**Table of minimum direct gap and effective electron mass for crystals of space group I4/mmm**

None of the numbers below were measured. The minimum direct gap and effective electron mass of these 6 crystals of space group I4/mmm were calculated with LDA in GPAW. The crystal structures were relaxed beforehand with PBEsol, a different method from the one used for these values. The mean atomic mass is simply worked out from the formula, not calculated like the other properties.

```
crystal     mean atomic mass (u)  minimum direct gap (eV)  electron mass (mₑ)
Mg3H2Cl4                    24.1                     3.54               0.632
Li2PdH4                     17.8                     1.96               0.327
Mg4CI4                      68.5                     0.60               0.091
Na2PtH4                     35.0                     1.96               0.507
Ba2MgI2Cl4                  77.2                     3.37               0.405
BaO2                        56.4                     1.97               0.537
```

A larger effective electron mass mostly comes with a larger minimum direct gap. Na2PtH4 and Ba2MgI2Cl4 go against this trend. Na2PtH4 has the larger effective electron mass (0.507 mₑ against 0.405 mₑ), yet its minimum direct gap is smaller, at 1.96 eV against 3.37 eV. Mg3H2Cl4 has the largest effective electron mass in the table, at 0.632 mₑ, and Mg4CI4 the smallest, at 0.091 mₑ.